For 8 crystals that contain aluminium, the Young's modulus and bulk modulus were calculated with PET-OMat-S using UPET. The results are given in the table. The column of mean atomic masses follows from the formulas and requires no calculation of the crystals.

| crystal | Young's modulus (GPa) | bulk modulus (GPa) | mean atomic mass (u) |
|---|---|---|---|
| TiTa2Al9 (Fmmm) | 204.07 | 123 | 54.38 |
| Al3Co2 (P-3m1) | 189.86 | 136 | 39.76 |
| Al2Ga4P3N3 (Pm) | 147.34 | 103 | 38.98 |
| Al2RhIr (P3m1) | 142.32 | 157 | 87.27 |
| TiAlAg (P6_3/mmc) | 139.30 | 106 | 60.91 |
| Al7Sb3AsP3 (P1) | 92.93 | 64 | 51.57 |
| LaAlInAu3 (P2/m) | 81.85 | 89 | 145.27 |
| AlGa7Ag4 (Amm2) | 26.71 | 64 | 78.88 |

The Young's modulus ranges from 26.71 GPa for AlGa7Ag4 to 204.07 GPa for TiTa2Al9. A higher Young's modulus is mostly accompanied by a higher bulk modulus in this table. Although the Young's modulus of TiTa2Al9 (204.07 GPa) is higher than that of Al2RhIr (142.32 GPa), the bulk modulus of TiTa2Al9 (123 GPa) is lower than that of Al2RhIr (157 GPa).